For 9 point defects in crystals that contain silicon, we calculated maximum atomic spin moment and gap between filled and empty levels with r2SCAN as implemented in VASP, and the results are collected below.

```
crystal     crystal structure                                      defect  max. spin moment of an atom (μB)  gap between filled and empty levels (eV)
Si3SnO8                  Cmmm  Si vacancy (site 1 of 2), cell of 23 atoms                              0.54                                      0.00
Li2SiO3                Cmc2_1                  Al-doped, cell of 36 atoms                              0.36                                      0.36
SnSiO4                 C222_1                  Bi-doped, cell of 24 atoms                              0.27                                      0.86
Si                    diamond                  Nb-doped, cell of 32 atoms                              0.63                                      0.00
Si3GeO8                  Cmmm  Si vacancy (site 1 of 2), cell of 23 atoms                              0.49                                      0.00
LiSiBO4                   I-4                  Sn-doped, cell of 35 atoms                              0.28                                      0.53
SiO2                   P3_221                   H-doped, cell of 27 atoms                              0.28                                      2.47
Si3Ge2SnN8                 Pm                  In-doped, cell of 28 atoms                              0.35                                      0.00
In2Si2O7                 C2/m                  Hg-doped, cell of 33 atoms                              0.18                                      0.32
```

If you compare crystals two at a time, the one with the larger maximum atomic spin moment mostly has the smaller gap between filled and empty levels. The tendency does not hold for H-doped SiO2 compared with Hg-doped In2Si2O7. Although the maximum atomic spin moment of H-doped SiO2 is larger, at 0.28 μB against 0.18 μB, its gap between filled and empty levels of 2.47 eV is larger than the 0.32 eV of Hg-doped In2Si2O7.